**Calculated change in volume per atom, distance to the site's neighbours and maximum gap near the Fermi level for point defects in crystals that contain sulfur**

I ran LDA calculations in SIESTA for 9 point defects in crystals that contain sulfur, and the table gives their change in volume per atom, distance to the site's neighbours and maximum gap near the Fermi level.

```
crystal,crystal structure,defect,change in volume (%),mean distance to neighbours (Å),max. gap near the Fermi level (eV)
ZnS,zinc blende,"N-doped, cell of 32 atoms",-3.228,1.926,2.28
BiSBr,Pnma,12.5% Pb,-0.505,2.907,1.51
CdZnS2,Cmc2_1,"12.5% Sb, −2% biaxial strain in the (10-10) plane",-0.493,2.686,1.34
YBi2SbS6,Cm,16.7% Br,5.221,3.123,0.72
In2S3,R-3c,12.5% Cd,-0.055,2.646,0.52
PtSnS4,P2/m,"6.25% As, −2.25% biaxial strain in the (001) plane",0.589,2.632,0.28
WS2,P6_3/mmc,"V-doped, +2.4% biaxial strain in the (0001) plane, cell of 24 atoms",-1.052,2.364,0.25
TiSn3Se2S6,Cm,"P-doped, cell of 24 atoms",2.158,2.539,0.22
LiHS,Pmc2_1,25% Mn,-7.508,2.335,0.21
```

- At the top of the change in volume per atom range is YBi2SbS6 with 16.7% Br with 5.221 %, and at the bottom is LiHS with 25% Mn with −7.508 %.
- Crystals with a larger distance to the site's neighbours mostly have a larger change in volume per atom as well.
- Against this trend, BiSBr with 12.5% Pb has a change in volume per atom of −0.505 %, which is smaller than the 2.158 % of P-doped TiSn3Se2S6, although its distance to the site's neighbours of 2.907 Å is larger than the 2.539 Å of P-doped TiSn3Se2S6.